# Crystals of space group Pm-3m: Poisson's ratio, bulk modulus, mean nearest-neighbour distance and shear modulus

This page collects calculated Poisson's ratio, bulk modulus, mean nearest-neighbour distance and shear modulus for 13 crystals of space group Pm-3m. The calculations were carried out in SIESTA at the PBE level.

```
crystal,Poisson's ratio,bulk modulus (GPa),mean nearest-neighbour distance (Å),shear modulus (GPa)
GaBi3Br3,0.391,37.3,3.089,9
K4H3Br,0.234,13.9,3.086,9
Na4H3F,0.192,27.9,2.400,22
La3AlC,0.239,56.6,2.833,36
Mg3GaC,0.218,62.9,2.404,44
Sc3InB,0.211,79.0,2.542,57
Zn3CdO4,0.328,160.4,2.228,63
Sc3InC,0.173,97.9,2.469,82
Sc3TlC,0.169,97.9,2.469,83
Sc3AlC,0.169,99.4,2.445,84
Sc3GaC,0.164,100.1,2.428,87
Fe3SnC,0.266,222.9,2.076,124
Hf4C3N,0.194,249.1,2.315,191
```

The bulk modulus of Hf4C3N, 249.1 GPa, is the highest value in the table. At the other end, 13.9 GPa is obtained for K4H3Br. When the crystals are compared by shear modulus, those with the higher values are mostly found to have a higher bulk modulus too.

An exception is found for Sc3TlC and Zn3CdO4: the shear modulus of Sc3TlC is higher (83 GPa against 63 GPa), yet its bulk modulus is lower (97.9 GPa against 160.4 GPa). The bulk modulus does not follow a single direction down the group (Sc3AlC 99.4 GPa, Sc3GaC 100.1 GPa, Sc3InC 97.9 GPa, Sc3TlC 97.9 GPa).